**Band gap and ionisation energy of films with (010) faces**

All values below are calculated results, not measurements: band gap and ionisation energy of 7 films with (010) faces, obtained with BLYP using VASP. Structures were not relaxed at this level but taken from a PBEsol relaxation.

```
crystal,crystal structure,film,band gap (eV),ionisation energy (eV)
HfSiO4(010),Cmmm,9.8 Å,1.081,6.7
SiGeP2(010),Cm,6.9 Å,0.377,4.7
Ta2O5(010),Cmmm,19.5 Å,0.964,5.4
ZrHfO4(010),Pc,5.0 Å,3.445,7.1
La2MgTiO6(010),P2_1/c,11.1 Å,2.911,5.6
ZrO2(010),Pnma,8.0 Å,4.571,7.1
Al2GaN3(010),Imm2,14.1 Å,2.337,5.4
```

The band gap of ZrO2(010) is the largest in the set (4.571 eV), and that of SiGeP2(010) is the smallest (0.377 eV). There is a positive tendency between ionisation energy and band gap. Where the ionisation energy is higher, the band gap is mostly larger too. The tendency breaks for HfSiO4(010) and La2MgTiO6(010). Although the ionisation energy of HfSiO4(010) (6.7 eV) is higher than that of La2MgTiO6(010) (5.6 eV), the band gap of HfSiO4(010) (1.081 eV) is smaller than that of La2MgTiO6(010) (2.911 eV).